Calculations with PBEsol, performed in GPAW 26.7.0, provide the defect formation energy and maximum gap near the Fermi level of the 11 point defects in crystals that contain bismuth tabulated below.

```
crystal,crystal structure,defect,defect formation energy (eV),max. gap near the Fermi level (eV)
ScAlBi2O6,R3,"Al-on-Bi antisite (site 2 of 2), cell of 30 atoms",-2.42,2.7
Cs2AgBiF6,Fm-3m,"Ag-on-Cs antisite, cell of 30 atoms",4.38,2.2
NaBiSeS,R3m,"Bi vacancy, cell of 27 atoms",4.18,1.6
NaTi2BiO6,P4mm,"O vacancy (4-fold site), cell of 29 atoms",4.24,1.3
Ga2BiSe4,P4/nnc,"Ga interstitial, cell of 29 atoms",0.83,1.0
Bi2Te2Se,–,"Te-on-Se antisite, sheet, cell of 35 atoms",0.50,0.9
BiSb3Te6,–,"Sb vacancy (site 3 of 3), sheet, cell of 19 atoms",1.78,0.7
Bi4Te5Se,–,"Te vacancy (site 1 of 3), sheet, cell of 19 atoms",1.45,0.5
Li6BiSb,R-3m,"Li vacancy (next to 1 Bi, 10 Li and 3 Sb), −0.5% biaxial strain in the (0001) plane, cell of 31 atoms",1.04,0.5
GeBiSbTe4,–,"Ge-on-Te antisite (next to 3 Bi and 3 Sb), sheet, cell of 28 atoms",1.49,0.4
AgBiS2,R-3m,"Ag interstitial, cell of 29 atoms",1.87,0.2
```

The highest defect formation energy in the table belongs to the Ag-on-Cs antisite in Cs2AgBiF6 (4.38 eV), whereas the lowest defect formation energy is found for the Al-on-Bi antisite in ScAlBi2O6 (-2.42 eV). Within this set, the defect formation energy shows no evident dependence on the maximum gap near the Fermi level.

The defects are neutral, and their energies are for atoms exchanged with the pure elements.